**Calculated longitudinal speed of sound and Debye temperature of crystals of space group P1**

Using VASP with PBEsol, longitudinal speed of sound and Debye temperature were computed for 13 crystals of space group P1, and these values make up the table below.

\begin{tabular}{lrr}
\hline
crystal & longitudinal speed of sound (km/s) & elastic Debye temperature (K) \\
\hline
Al3InB2N6 & 9.7 & 876 \\
ZrTiSi2N4O2 & 7.3 & 528 \\
YAl2Ga2InN6 & 7.1 & 544 \\
BPS3O & 6.0 & 479 \\
YScTa2O8 & 5.4 & 446 \\
Be2SiSnSbAs3 & 5.1 & 356 \\
Be2SiSnSb2As2 & 4.9 & 331 \\
Be2SiSnSb3As & 4.6 & 307 \\
MgZnSi2S6 & 4.6 & 312 \\
PdPt3Te7Se & 3.9 & 214 \\
GeO2 & 3.8 & 214 \\
Si2GeSnO8 & 3.4 & 323 \\
TiSiGeSnO8 & 3.0 & 245 \\
\hline
\end{tabular}

Next, set longitudinal speed of sound against Debye temperature. On the whole, the crystals with a higher longitudinal speed of sound are those with a higher Debye temperature. Against the tendency, Be2SiSnSb3As combines a higher longitudinal speed of sound than Si2GeSnO8 (4.6 km/s against 3.4 km/s) with a Debye temperature that is lower (307 K against 323 K). If only the 3 crystals that contain nitrogen are taken, the mean longitudinal speed of sound is 8.0 km/s. Without them it is 4.5 km/s. Reading down the column, Al3InB2N6 has the highest longitudinal speed of sound, 9.7 km/s, and TiSiGeSnO8 the lowest, 3.0 km/s.